Lattice parameter b, band gap and lattice parameter a for crystals of space group Pmm2 that contain oxygen

This table holds calculated lattice parameter b, band gap and lattice parameter a for 6 crystals of space group Pmm2 that contain oxygen. The method was HSE06, and the program was the unnamed code. The mean atomic mass was not computed in these runs. It is set by the composition.

| crystal | b (Å) | band gap (eV) | mean atomic mass (u) | a (Å) |
|---|---|---|---|---|
| Zr4TiSn3O16 | 6.78 | 3.6 | 42.7 | 3.19 |
| Zr4Ti3SnO16 | 6.72 | 3.5 | 36.8 | 3.14 |
| ZrSnPb2O6 | 5.81 | 3.9 | 72.0 | 4.13 |
| BaTi2PbO6 | 5.66 | 3.3 | 53.6 | 3.91 |
| BaSrTi2O6 | 5.61 | 3.7 | 41.7 | 3.92 |
| BaCaTi2O6 | 5.57 | 3.8 | 36.9 | 3.88 |

A higher mean atomic mass usually goes with a larger lattice parameter a in this table. Compare Zr4TiSn3O16 and BaSrTi2O6. Zr4TiSn3O16 has the higher mean atomic mass, 42.7 u against 41.7 u. Its lattice parameter a, 3.19 Å, is still smaller than the 3.92 Å of BaSrTi2O6. Mean atomic mass: 36.8 u for Zr4Ti3SnO16, 36.9 u for BaCaTi2O6. Lattice parameter a: 3.14 Å and 3.88 Å. Close in the first, clearly apart in the second. Group 1: the 3 crystals that contain zirconium, mean lattice parameter a 3.49 Å. Group 2: all others, mean lattice parameter a 3.90 Å. The lattice parameter a spans from 3.14 Å for Zr4Ti3SnO16 to 4.13 Å for ZrSnPb2O6.